## Tin-doped crystals: maximum gap near the Fermi level and change in volume per atom

The table gives calculated values of the maximum gap near the Fermi level and change in volume per atom for 14 tin-doped crystals. The calculations were done in VASP 6.6.1 with r2SCAN.

```
crystal      crystal structure                      defect  max. gap near the Fermi level (eV)  change in volume (%)
AlGa3In2N6                  Cm  Sn-doped, cell of 24 atoms                                1.24                  0.97
AlGa4As5                   R3m  Sn-doped, cell of 30 atoms                                0.85                  2.70
AlGa2In2P5                  Cm  Sn-doped, cell of 30 atoms                                1.54                  0.55
Si3Ge3N8                    P3  Sn-doped, cell of 28 atoms                                3.61                  2.52
Al2AsP                      Cm  Sn-doped, cell of 36 atoms                                1.76                  0.98
InAlN2                    P3m1  Sn-doped, cell of 36 atoms                                0.53                  0.47
Sc4InN5                   I4/m  Sn-doped, cell of 40 atoms                                1.27                 −0.38
MgZn2O3                     R3  Sn-doped, cell of 24 atoms                                1.63                  3.83
Al2GaSb2As                Imm2  Sn-doped, cell of 30 atoms                                0.77                  2.29
Al2SbAs                  P-4m2  Sn-doped, cell of 32 atoms                                0.75                  1.77
Al2Ga3As2P3                 Cm  Sn-doped, cell of 30 atoms                                1.66                  1.85
ZnO                zinc blende  Sn-doped, cell of 32 atoms                                1.19                  3.08
GaP                zinc blende  Sn-doped, cell of 32 atoms                                1.72                  1.67
ScInN2                    P3m1  Sn-doped, cell of 36 atoms                                0.90                  1.66
```

Sn-doped MgZn2O3 has the largest change in volume per atom in the table (3.83 %), while the smallest change in volume per atom belongs to Sn-doped Sc4InN5 (−0.38 %). The maximum gap near the Fermi level and the change in volume per atom do not seem to be related in any clear way for these crystals. Sn-doped MgZn2O3 and Sn-doped Al2Ga3As2P3 are almost equal in maximum gap near the Fermi level, at 1.63 eV and 1.66 eV, yet they differ clearly in change in volume per atom, which is 3.83 % for Sn-doped MgZn2O3 and 1.85 % for Sn-doped Al2Ga3As2P3.